### Crystals that contain nitrogen: volume per atom, density of states near the Fermi level and density

VASP calculations with PBE gave the volume per atom, density of states near the Fermi level and density of the 15 crystals that contain nitrogen in the table. The mean atomic mass is given by the formula rather than calculated.

\begin{tabular}{lrrrr}
\hline
crystal & volume per atom (Å³) & DOS within 0.2 eV of the Fermi level (states/eV per atom) & mean atomic mass (u) & density (g/cm³) \\
\hline
AlIn2As2N (P3m1) & 22.6 & 0.11 & 70.1 & 5.2 \\
TaZnN2 (P-6m2) & 10.9 & 0.45 & 68.6 & 10.5 \\
Hf3TiN4 (I4/mmm) & 11.2 & 0.36 & 79.9 & 11.8 \\
Zr2MoN3 (P-3m1) & 11.4 & 0.52 & 53.4 & 7.8 \\
Ti2AlN3 (P-3m1) & 9.3 & 0.27 & 27.5 & 4.9 \\
Zr2CN (R-3m) & 12.6 & 0.26 & 52.1 & 6.9 \\
Hf2NCl (P-6m2) & 14.8 & 0.31 & 101.6 & 11.4 \\
ZrNb2MoN4 (Cm) & 11.1 & 0.32 & 53.6 & 8.1 \\
Zr2NbCN2 (I4mm) & 12.0 & 0.32 & 52.6 & 7.3 \\
In4As3N (R3m) & 26.0 & 0.11 & 87.3 & 5.6 \\
VW2N3 (R32) & 9.8 & 0.56 & 76.8 & 13.0 \\
Ga4AsP2N (R3m) & 19.2 & 0.06 & 53.7 & 4.6 \\
NbVCN (Pmm2) & 10.2 & 0.71 & 42.5 & 6.9 \\
Al2GaAs2N (Imm2) & 18.7 & 0.03 & 47.9 & 4.3 \\
ZrGeN2 (P4/mmm) & 12.2 & 0.39 & 48.0 & 6.5 \\
\hline
\end{tabular}

The density is highest for VW2N3 (13.0 g/cm³) and lowest for Al2GaAs2N (4.3 g/cm³). Crystals with a higher density tend to have a higher density of states near the Fermi level. The tendency fails for Hf2NCl compared with NbVCN. Its density is higher (11.4 g/cm³ against 6.9 g/cm³), but its density of states near the Fermi level is lower (0.31 states/eV per atom against 0.71 states/eV per atom). Averaged over the 4 crystals that contain arsenic, the density is 4.9 g/cm³, against 8.6 g/cm³ for the rest.

Whether each of these crystals can actually be made is not settled by such calculations, and some are purely hypothetical.